The table lists minimum direct gap, ionisation energy and electron affinity for 8 films that contain carbon. All values were calculated with RPBE in GPAW. All structures come from an earlier relaxation with PBEsol.

\begin{tabular}{lrrrrr}
\hline
crystal & crystal structure & film & minimum direct gap (eV) & ionisation energy (eV) & electron affinity (eV) \\
\hline
BPC2(110) & P222\_1 & 14.3 Å & 0.4 & 4.9 & 4.5 \\
SiC2(11-20) & P-3m1 & 4.4 Å & 0.2 & 4.7 & 4.5 \\
Si5Ge2C3(100) & C2 & 11.4 Å & 0.5 & 4.4 & 4.0 \\
TaSi3C4(11-20) & P3m1 & 6.3 Å & 0.5 & 4.4 & 4.0 \\
SnGeSiC(11-20) & P3m1 & 3.7 Å & 0.8 & 4.7 & 3.9 \\
TiSiC2(11-20) & P3m1 & 4.9 Å & 0.6 & 4.1 & 3.6 \\
BaCSNCl(010) & P2\_1/m & 4.6 Å & 4.3 & 6.3 & 2.0 \\
SiC(10-10) & wurtzite & 5.3 Å, H-capped & 3.6 & 5.0 & 1.5 \\
\hline
\end{tabular}

There is a tendency here. Crystals with a larger electron affinity mostly show a smaller minimum direct gap. Take SnGeSiC(11-20) and TiSiC2(11-20). SnGeSiC(11-20) has the larger electron affinity, 3.9 eV against 3.6 eV. But its minimum direct gap is larger, 0.8 eV against 0.6 eV. At the top of the range is BaCSNCl(010), with the largest minimum direct gap: 4.3 eV. At the bottom is SiC2(11-20), with 0.2 eV.